Listed below are the calculated density of states near the Fermi level and density of 7 crystals that contain silver. The calculations were done with r2SCAN in VASP. The column with the mean atomic mass contains no calculated values. These follow from the formula of each crystal.

| crystal | mean atomic mass (u) | DOS within 0.2 eV of the Fermi level (states/eV per atom) | density (g/cm³) |
|---|---|---|---|
| AlCuAg (P3m1) | 66 | 0.29 | 7.438 |
| AgW (CsCl type) | 146 | 1.17 | 14.816 |
| Ag2HN (R3m) | 58 | 0.16 | 7.224 |
| GaAg2Pt (F-43m) | 120 | 0.31 | 12.432 |
| Al2CuAg (R3m) | 56 | 0.26 | 6.207 |
| Cu2AgSn (P-6m2) | 88 | 0.40 | 8.260 |
| AgPd2Sn (P-6m2) | 110 | 0.34 | 9.321 |

Looking down the table, one sees that the density mostly follows the density of states near the Fermi level: crystals with a higher density of states near the Fermi level usually have a higher density. Cu2AgSn is an exception to this trend: its density of states near the Fermi level is higher than that of GaAg2Pt (0.40 states/eV per atom against 0.31 states/eV per atom), yet its density is lower (8.260 g/cm³ against 12.432 g/cm³). Among the crystals in the table, AgW has the highest density of states near the Fermi level (1.17 states/eV per atom) and Ag2HN has the lowest density of states near the Fermi level (0.16 states/eV per atom).